The table below lists the Young's modulus, density, lattice parameter a and bulk modulus of 6 crystals of space group Pmn2_1 that contain sulfur, all calculated with Stillinger-Weber in LAMMPS.

```
crystal,Young's modulus (GPa),density (g/cm³),a (Å),bulk modulus (GPa)
Cd2TeS,69,5.487,4.32,50
Cd2SeS,89,5.316,4.20,57
Hg2SeS,57,8.004,4.22,59
ZnCd2TeSeS,77,5.446,4.19,60
CdHgS2,83,6.266,4.13,65
ZnHgS2,73,6.129,3.99,81
```

The bulk modulus spans from 50 GPa for Cd2TeS up to 81 GPa for ZnHgS2. On the whole, lattice parameter a and bulk modulus move in opposite directions here: a larger lattice parameter a usually comes with a lower bulk modulus.

An example that goes the other way: the lattice parameter a of Hg2SeS (4.22 Å) is larger than that of Cd2SeS (4.20 Å), and still Hg2SeS has a higher bulk modulus, 59 GPa compared with 57 GPa. The mean bulk modulus is 68 GPa for the 3 crystals that contain mercury and 56 GPa for all the others.